This table holds maximum atomic spin moments for 15 crystals of space group Pmn2_1. The values come from r2SCAN calculations run in the unnamed code. These calculations start from structures that had already been relaxed with PBEsol. Unlike the other columns, the mean atomic mass comes from the formula and was not calculated.

```
crystal     max. spin moment of an atom (μB)  mean atomic mass (u)
TaVO4                                   1.43                    49
FeCoB2                                  1.67                    34
TiCrO4                                  1.76                    27
ScVSn2                                  1.80                    83
NbCrO4                                  2.28                    35
TaCrO4                                  2.34                    49
MnCoSeC                                 2.35                    51
TiMnO4                                  2.53                    28
MnCoTeC                                 2.56                    63
NbMnGa2                                 3.02                    72
MnCo2WP2                                3.23                    70
MnCo2MoP2                               3.24                    55
Mn2PtRuP2                               3.39                    78
Mn2PtRuAs2                              3.69                    93
Mn2PtRuSb2                              3.78                   108
```

Mn2PtRuSb2 tops the table in maximum atomic spin moment with 3.78 μB, while TaVO4 comes last with 1.43 μB. Crystals with a larger maximum atomic spin moment mostly have a higher mean atomic mass as well. MnCo2MoP2 and ScVSn2 go against this. The maximum atomic spin moment is 3.24 μB for MnCo2MoP2 and 1.80 μB for ScVSn2, while the mean atomic mass is 55 u for MnCo2MoP2 and 83 u for ScVSn2, so MnCo2MoP2 has the lower mean atomic mass despite its larger maximum atomic spin moment. The maximum atomic spin moment grows steadily along Mn2PtRuP2 3.39 μB, Mn2PtRuAs2 3.69 μB, Mn2PtRuSb2 3.78 μB, where a single element is replaced by the next one down its group.